Table of minimum optical phonon frequency, volume per atom, formation energy and bulk modulus for crystals that contain tellurium

For 8 crystals that contain tellurium, we calculated the minimum optical phonon frequency, volume per atom, formation energy and bulk modulus with PBE+D3(BJ), using VASP. The results are collected in the table below.

```
crystal   structure  min. optical phonon at Γ (cm⁻¹)  volume per atom (Å³)  formation energy (eV/atom)  bulk modulus (GPa)
WMoTe4        P-6m2                               30                  24.2                     -0.1683                48.4
GaIn3Te4         Pm                               35                  33.7                     -0.2667                24.5
Pt3Te2       I4/mmm                               26                  20.6                     -0.0600                72.2
WMoTe2S2         Cm                               97                  20.5                     -0.5222                61.5
HfSiTe       P4/nmm                               72                  20.8                     -0.7793                58.4
PdTe2     CdI2 type                               74                  23.8                     -0.3484                72.8
Sb4Te5Se       C2/m                               38                  30.6                     -0.1537                39.4
Bi2Te2Se       R-3m                               41                  31.7                     -0.3048                37.7
```

In most cases, the crystal with the larger volume per atom has the lower bulk modulus. An example that does not fit is PdTe2, whose volume per atom (23.8 Å³) is larger than that of WMoTe2S2 (20.5 Å³), although its bulk modulus (72.8 GPa) is higher than that of WMoTe2S2 (61.5 GPa). At the top of the range in bulk modulus sits PdTe2 with 72.8 GPa, and at the bottom GaIn3Te4 with 24.5 GPa.